The table below lists the work function and density of states near the Fermi level of 7 films that contain magnesium. All values were calculated with LDA using GPAW. All calculations were performed on structures that had been relaxed with PBE beforehand.

\begin{tabular}{lrrrr}
\hline
crystal & crystal structure & film & work function (eV) & DOS within 0.2 eV of the Fermi level (states/eV per atom) \\
\hline
SrCaMg2(11-20) & – & 7 Å, Sr at the surface & 2.5 & 1.0 \\
CaMg(11-20) & – & 7 Å, Ca at the surface & 2.8 & 1.0 \\
CaLiMg2(11-20) & – & 7 Å, Li at the surface & 3.3 & 0.9 \\
Mg3Au(0001) & P6\_3/mmc & 12.9 Å & 3.5 & 0.3 \\
MgSnS2(110) & P4/mmm & 11.2 Å & 3.9 & 0.0 \\
MgCoCu(0001) & – & 13 Å, Mg at the surface & 4.4 & 0.9 \\
MgHgS2(110) & P4/mmm & 13.6 Å & 5.2 & 0.2 \\
\hline
\end{tabular}

A tendency is seen for the work function to decrease as the density of states near the Fermi level increases: crystals with a higher density of states near the Fermi level mostly show a smaller work function. An exception is provided by MgCoCu(0001) and Mg3Au(0001). The density of states near the Fermi level is higher for MgCoCu(0001), at 0.9 states/eV per atom compared with 0.3 states/eV per atom, yet the work function of MgCoCu(0001) is larger, at 4.4 eV compared with 3.5 eV.